# Computed values of volume per atom and minimum direct gap in crystals that contain calcium

The table lists volume per atom and minimum direct gap for 7 crystals that contain calcium. All values were calculated with WC in GPAW 26.7.0.

| crystal | volume per atom (Å³) | minimum direct gap (eV) |
|---|---|---|
| CaCo2O4 (spinel) | 10.6 | 1.039 |
| CaCo2Se4 (spinel) | 20.9 | 0.618 |
| CaZnO2 (R3m) | 14.4 | 1.593 |
| Ca3SeS2 (P-3m1) | 23.4 | 2.750 |
| KCaBi (P4/nmm) | 39.9 | 1.143 |
| CaSe (CsCl type) | 23.3 | 0.654 |
| CaCo2S4 (spinel) | 17.9 | 0.872 |

No clear tendency links the minimum direct gap to the volume per atom in these data. The mean minimum direct gap is 0.843 eV for the 3 crystals that contain cobalt and 1.535 eV for all others.